Summary of band gaps for crystals of space group I-4

The table lists the band gaps of 6 crystals of space group I-4, calculated with M06-SX in VASP 6.6.1. The structures had been relaxed beforehand with r2SCAN. The mean atomic mass came from the formula, not from the calculations.

| crystal | band gap (eV) | mean atomic mass (u) |
|---|---|---|
| Al4SeC2S | 2.4 | 30.4 |
| Ga4SeC2S | 2.3 | 51.7 |
| ZnCdGe2P4 | 2.0 | 55.9 |
| Be2SiSnP4 | 1.8 | 36.1 |
| CuAg2AsS4 | 1.6 | 60.3 |
| In4SeC2S | 1.4 | 74.3 |

For band gap, the extremes were Al4SeC2S at 2.4 eV and In4SeC2S at 1.4 eV. Crystals with a higher mean atomic mass mostly had a smaller band gap. Ga4SeC2S and Be2SiSnP4 went against this. Ga4SeC2S had the higher mean atomic mass, 51.7 u against 36.1 u, but its band gap, 2.3 eV, was larger than the 1.8 eV of Be2SiSnP4. For Al4SeC2S 2.4 eV, Ga4SeC2S 2.3 eV, In4SeC2S 1.4 eV, the band gap went down with each step down the group.

These calculations did not show whether all of these crystals can be made, and some exist only on paper.